## Results for films with (001) faces that contain tungsten: mean nearest-neighbour distance and surface energy

Here we collect 10 films with (001) faces that contain tungsten and their mean nearest-neighbour distance and surface energy. Every value was calculated with PET-OMAD-S, using UPET 0.3.1.

\begin{tabular}{lrrrr}
\hline
crystal & crystal structure & film & mean nearest-neighbour distance (Å) & surface energy (J/m²) \\
\hline
MgWO4(001) & P2/c & 10.0 Å & 1.84 & 1.173 \\
Ta2WSi6(001) & C222 & 13.1 Å & 2.54 & 2.155 \\
W(001) & bcc & 15.9 Å & 2.68 & 4.290 \\
AlW2(001) & Fmmm & 13.1 Å & 2.66 & 3.897 \\
Al12W(001) & Im-3 & 3.8 Å & 2.67 & 1.374 \\
WSi2(001) & I4/mmm & 15.6 Å & 2.56 & 2.474 \\
WMo(001) & P2\_1/m & 20.5 Å & 2.66 & 3.618 \\
CaWO4(001) & I4\_1/a & 5.8 Å & 1.87 & 0.455 \\
ZnWO4(001) & P2/c & 9.8 Å & 1.84 & 1.031 \\
CoWP(001) & Pnma & 13.4 Å & 2.24 & 2.611 \\
\hline
\end{tabular}

Al12W(001) and WMo(001) have nearly the same mean nearest-neighbour distance (2.67 Å and 2.66 Å), but clearly different surface energies (1.374 J/m² and 3.618 J/m²). On the whole, the mean nearest-neighbour distance and the surface energy go up together: a larger mean nearest-neighbour distance tends to come with a higher surface energy. The trend breaks for Al12W(001) and CoWP(001). Al12W(001) has a mean nearest-neighbour distance of 2.67 Å and CoWP(001) one of 2.24 Å, yet the surface energy is 1.374 J/m² for Al12W(001) and 2.611 J/m² for CoWP(001), so lower for Al12W(001).